I have now computed volume per atom and density for 8 crystals that contain calcium with rigid-ion Morse, running LAMMPS, and the results are collected in the following table. Mean atomic masses follow from the formulas alone. They are not output of the calculations.

| crystal | mean atomic mass (u) | volume per atom (Å³) | density (g/cm³) |
|---|---|---|---|
| BaCaSn2O6 (Imm2) | 51 | 13.4 | 6.349 |
| BaCaSn2O6 (Fm-3m) | 51 | 13.5 | 6.272 |
| BaCaZr2O6 (I-42m) | 46 | 14.0 | 5.396 |
| CaMgSn2O6 (R3) | 40 | 12.4 | 5.331 |
| CaSnO3 (R3m) | 41 | 13.0 | 5.294 |
| SrCaTiSnO6 (I-4) | 39 | 12.3 | 5.264 |
| BaSr2CaZr4O12 (Imm2) | 45 | 14.4 | 5.239 |
| Ca2GeO4 (P-3m1) | 31 | 14.2 | 3.626 |

BaCaSn2O6 (Imm2) comes out with the highest density in the table, 6.349 g/cm³, while the lowest density, 3.626 g/cm³, belongs to Ca2GeO4. I see a general tendency for a higher mean atomic mass to go with a higher density.

I note an exception in BaSr2CaZr4O12 compared with CaMgSn2O6: its mean atomic mass is higher (45 u versus 40 u), while its density is lower (5.239 g/cm³ versus 5.331 g/cm³). The 5 crystals that contain tin have a mean density of 5.702 g/cm³, while the others average 4.754 g/cm³.